## Lattice parameter a and density of crystals with the spinel structure that contain sulfur

For 11 crystals with the spinel structure that contain sulfur, the lattice parameter a and density were calculated with PET-OMat-S in UPET 0.3.1 and collected in the table below. No calculation was needed for the mean atomic mass, which followed from the formula.

```
crystal  a (Å)  mean atomic mass (u)  density (g/cm³)
MgAl2S4  10.24                  29.5             2.55
MgSc2S4  10.70                  34.6             2.63
Sc2ZnS4  10.55                  40.5             3.21
MgIn2S4  10.89                  54.6             3.93
ZnGa2S4  10.24                  47.6             4.12
Cr2CuS4   9.83                  42.3             4.14
Mn2NiS4   9.59                  42.4             4.48
In2FeS4  10.67                  59.1             4.52
Lu2MgS4  10.99                  71.8             5.03
Co2PdS4   9.57                  50.4             5.33
CuRh2S4   9.86                  56.8             5.51
```

In most pairs of crystals, the one with the higher density also had the higher mean atomic mass. Not every pair followed it. Mn2NiS4 had a higher density than MgIn2S4 (4.48 g/cm³ against 3.93 g/cm³), but a mean atomic mass of 42.4 u, which was lower than the 54.6 u of MgIn2S4. MgIn2S4 is the less dense of the two although its atoms are heavier. The reason is that they take up more room, with a volume per atom of 23.057 Å³ against 15.727 Å³ for Mn2NiS4. The 4 crystals that contain magnesium had a mean density of 3.54 g/cm³, the others one of 4.47 g/cm³.